Distance to the site's neighbours and change in volume per atom across point defects in crystals that contain barium

What follows is a table of 10 point defects in crystals that contain barium. The distance to the site's neighbours and change in volume per atom in it were calculated at the r2SCAN level with VASP.

```
crystal     crystal structure                      defect  mean distance to neighbours (Å)  change in volume (%)
Ba2YCu3O6              P4/mmm                     16.7% C                             1.87                   3.6
BaAgAs               P6_3/mmc  Se-doped, cell of 24 atoms                             2.83                   0.6
Ba2Bi                  I4/mmm                      10% Sn                             3.70                   0.3
BaCd11               I4_1/amd  Hg-doped, cell of 24 atoms                             3.24                   0.3
Ba2HfO4                I4/mmm  Ta-doped, cell of 35 atoms                             2.03                  -0.6
Ba3MgNb2O9              P-3m1                      25% Ti                             2.00                  -0.8
Ba2Ge                    Pnma                    6.25% Sr                             3.29                  -0.8
BaAu5                  P6/mmm  Ca-doped, cell of 36 atoms                             3.53                  -1.3
Ba3SeS2                 P-6m2                    16.7% La                             3.05                  -4.3
BaWO4                  I4_1/a  Ca-doped, cell of 24 atoms                             2.60                  -5.6
```

Of all the entries, Ba2YCu3O6 with 16.7% C has the smallest distance to the site's neighbours (1.87 Å), while Ba2Bi with 10% Sn has the largest (3.70 Å). Change in volume per atom and distance to the site's neighbours don't seem to be connected in any obvious way here. If you take the 4 entries that contain oxygen, their distance to the site's neighbours averages 2.12 Å. For the others the average is 3.27 Å.